Calculations with PBEsol in GPAW 26.7.0 with local orbitals yield the electron affinity and band gap of 7 films that contain oxygen, which the table collects. The structures entering these calculations are those obtained earlier by relaxation with r2SCAN.

<table>
<tr><th>crystal</th><th>crystal structure</th><th>film</th><th>electron affinity (eV)</th><th>band gap (eV)</th></tr>
<tr><td>Sb2O3(001)</td><td>Pccn</td><td>10.8 Å</td><td>3.130</td><td>1.71</td></tr>
<tr><td>BiVO4(001)</td><td>I4_1/a</td><td>11.6 Å</td><td>5.120</td><td>2.10</td></tr>
<tr><td>Ba2YNbO6(110)</td><td>Fm-3m</td><td>12.0 Å</td><td>2.708</td><td>2.56</td></tr>
<tr><td>ScOF(010)</td><td>P2_1/c</td><td>5.1 Å</td><td>1.173</td><td>2.78</td></tr>
<tr><td>Ta2O5(001)</td><td>C2/c</td><td>8.0 Å</td><td>5.394</td><td>2.93</td></tr>
<tr><td>ScTaO4(100)</td><td>I-4m2</td><td>3.9 Å</td><td>3.347</td><td>4.02</td></tr>
<tr><td>SiO2(100)</td><td>I4_1/amd</td><td>7.0 Å</td><td>2.553</td><td>4.47</td></tr>
</table>

Between band gap and electron affinity, the values in the table reveal no clear connection.